Table of band gaps for crystals that contain sulfur

The band gaps given here for 10 crystals that contain sulfur came from WC calculations run in Elk. Before these calculations, all structures were relaxed with PBEsol. No calculation was needed for the mean atomic mass, which followed from the formula.

| crystal | mean atomic mass (u) | band gap (eV) |
|---|---|---|
| MgS (wurtzite) | 28 | 3.3 |
| CaS (rock salt) | 36 | 2.2 |
| FeS2 (Pnnm) | 40 | 0.9 |
| MgZn3S4 (P3m1) | 44 | 2.2 |
| YAgSO (Pmm2) | 61 | 0.6 |
| Zn4Se3S (Pm) | 66 | 1.3 |
| Cd2SeS (R3m) | 84 | 0.6 |
| Cd4TeSeS2 (P-4m2) | 90 | 0.4 |
| Zn2Cd2Te2SeS (P3m1) | 90 | 0.6 |
| Hg2TeS (P6_3mc) | 140 | 0.0 |

At the two ends of the range of band gap stood MgS with 3.3 eV and Hg2TeS with 0.0 eV. Where the band gap was larger, the mean atomic mass was mostly lower. MgZn3S4 and FeS2 did not fit this. The band gap of MgZn3S4 was larger (2.2 eV against 0.9 eV), but its mean atomic mass, 44 u, was higher than the 40 u of FeS2. The 3 crystals that contain tellurium had a mean band gap of 0.3 eV, the others one of 1.6 eV.